Each row is one of 11 crystals that contain silver. The columns hold maximum zone-centre phonon frequency without LO shift, elastic constant C12 and volume per atom. The values come from PBEsol calculations run in Quantum ESPRESSO 7.5.

```
crystal	max. phonon at Γ, no LO shift (cm⁻¹)	C12 (GPa)	volume per atom (Å³)
MgAg2C2O6 (R-3)	1386.70	77.46	10.935
InAgO2 (R-3m)	602.14	73.89	14.573
AgPtMo6 (Pm-3)	245.65	157.84	15.305
AgMo3 (Pm-3n)	232.83	149.72	15.458
AgMo3 (P4/mmm)	256.60	189.11	15.705
AlAg (R-3m)	328.05	80.49	16.211
AlAg (NiAs type)	280.22	98.57	16.230
ScAgS2 (R-3m)	289.56	60.69	18.532
AgAuSn (I4/mmm)	151.43	96.73	19.610
SrAg2Se2 (P-3m1)	166.35	43.02	23.703
AgI (zinc blende)	107.28	32.19	33.532
```

Where the maximum zone-centre phonon frequency without LO shift is higher, the volume per atom is usually smaller. Compare ScAgS2 with AgMo3 (Pm-3n). The maximum zone-centre phonon frequency without LO shift of ScAgS2, 289.56 cm⁻¹, is higher than the 232.83 cm⁻¹ of AgMo3 (Pm-3n). The volume per atom of ScAgS2, 18.532 Å³, is larger than the 15.458 Å³ of AgMo3 (Pm-3n). This goes against the tendency. The maximum zone-centre phonon frequency without LO shift ranges from 107.28 cm⁻¹ for AgI to 1386.70 cm⁻¹ for MgAg2C2O6.